Computed elastic constant C11, elastic constant C44, transverse speed of sound and mean nearest-neighbour distance for crystals of space group Fm-3m

The table below lists the calculated elastic constant C11, elastic constant C44, transverse speed of sound and mean nearest-neighbour distance of 9 crystals of space group Fm-3m. All values were obtained with PET-OMat-S in UPET.

```
crystal	C11 (GPa)	C44 (GPa)	transverse speed of sound (km/s)	mean nearest-neighbour distance (Å)
Ca6SnBiN2	104.83	46.2	3.18	2.657
Ba2FeTeO6	123.42	71.7	2.27	2.181
MnFeCo6	157.99	120.0	2.96	2.498
Au7Pt	160.61	25.3	0.93	2.919
HfCoF6	180.86	16.5	2.70	2.009
Mo3Te	209.28	25.3	1.57	2.799
Ba2TaAlO6	236.28	123.8	3.49	2.171
CuPt7	264.85	72.6	1.68	2.779
La2TiFeO6	275.14	64.5	3.36	2.107
```

The values of the mean nearest-neighbour distance span from 2.009 Å, found for HfCoF6, to 2.919 Å, found for Au7Pt. In general, the transverse speed of sound is lower where the mean nearest-neighbour distance is larger, although the trend is not strict. Compare Ca6SnBiN2 with Ba2FeTeO6. The mean nearest-neighbour distance is larger for Ca6SnBiN2 (2.657 Å against 2.181 Å), but the transverse speed of sound of Ca6SnBiN2 is higher (3.18 km/s against 2.27 km/s). With an almost equal mean nearest-neighbour distance, 2.181 Å for Ba2FeTeO6 and 2.171 Å for Ba2TaAlO6, the two crystals still differ clearly in their transverse speed of sound: 2.27 km/s against 3.49 km/s. The calculations do not establish that every crystal listed here can be made, and a few of them exist only on paper.